Worked example: surface energy, mean nearest-neighbour distance and ionisation energy of films with (100) faces

The table below lists the surface energy, mean nearest-neighbour distance and ionisation energy of 17 films with (100) faces, all calculated with HSE06 in the unnamed plane-wave code.

\begin{tabular}{lrrrrr}
\hline
crystal & crystal structure & film & surface energy (J/m²) & mean nearest-neighbour distance (Å) & ionisation energy (eV) \\
\hline
Sr5TeSe4(100) & I4/m & 9.9 Å & 0.5 & 3.0333 & 4.93 \\
Sr2MgSb2(100) & Cmc2\_1 & 4.7 Å & 0.7 & 2.9474 & 3.98 \\
GeSn4Te5(100) & I4 & 4.9 Å & 0.2 & 2.8192 & 4.57 \\
Ba2HfSe4(100) & I4/mmm & 10.2 Å & 0.3 & 2.7671 & 5.00 \\
MgZn2Hg2Te5(100) & I-4m2 & 6.7 Å & 0.2 & 2.6978 & 5.42 \\
MgAg2GeTe4(100) & I-42m & 12.7 Å & 0.4 & 2.6386 & 6.03 \\
CdHg2Se2S(100) & Cmc2\_1 & 19.2 Å & 0.1 & 2.5841 & 6.07 \\
In2CuAgTe2Se2(100) & C2 & 15.2 Å & 0.5 & 2.5626 & 5.48 \\
Mg2Zn2HgSe5(100) & I-4m2 & 8.3 Å & 0.3 & 2.4754 & 6.07 \\
Mg2InCuS4(100) & I-42m & 11.2 Å & 1.1 & 2.3926 & 5.76 \\
AlAgHg2S4(100) & I-42m & 11.5 Å & 0.3 & 2.3297 & 7.03 \\
Ag3AsS4(100) & Pmn2\_1 & 7.7 Å & 0.2 & 2.2905 & 6.49 \\
Cu2SiS3(100) & Cmc2\_1 & 10.8 Å & 0.2 & 2.1625 & 5.95 \\
ScZrTaO6(100) & P4\_2nm & 4.8 Å & 1.1 & 1.9095 & 8.82 \\
ScHfTaO6(100) & P4\_2nm & 4.8 Å & 1.2 & 1.9095 & 8.82 \\
ZnAlNO(100) & Pca2\_1 & 8.2 Å & 1.6 & 1.8119 & 6.22 \\
SrO2(100) & Cmcm & 10.3 Å & 0.4 & 1.8027 & 5.04 \\
\hline
\end{tabular}

Averaged over the 4 crystals that contain oxygen, the ionisation energy comes to 7.22 eV, compared with 5.60 eV for the rest. Crystals with a larger mean nearest-neighbour distance tend, on the whole, to have a lower ionisation energy. Compare CdHg2Se2S(100) with SrO2(100): CdHg2Se2S(100) has the larger mean nearest-neighbour distance, 2.5841 Å as against 1.8027 Å, and yet its ionisation energy (6.07 eV) is higher than that of SrO2(100) (5.04 eV).